The table lists the minimum direct gaps of 7 crystals of space group P-3m1, calculated with HSE06@PBE in GPAW 26.7.0. Before these calculations, all structures had been relaxed with PBEsol. The mean atomic mass is not a calculated result but follows from the formula.

| crystal | minimum direct gap (eV) | mean atomic mass (u) |
|---|---|---|
| Mg3As2 | 1.655 | 44.55 |
| Mg3Sb2 | 1.744 | 63.29 |
| BaAg2S2 | 1.980 | 83.44 |
| W2MoO9 | 2.161 | 50.64 |
| In2O3 | 2.187 | 55.53 |
| ZrSiO4 | 5.540 | 30.55 |
| CsRbCl2 | 6.320 | 72.32 |

Within this table, the minimum direct gap does not follow the mean atomic mass in any clear way.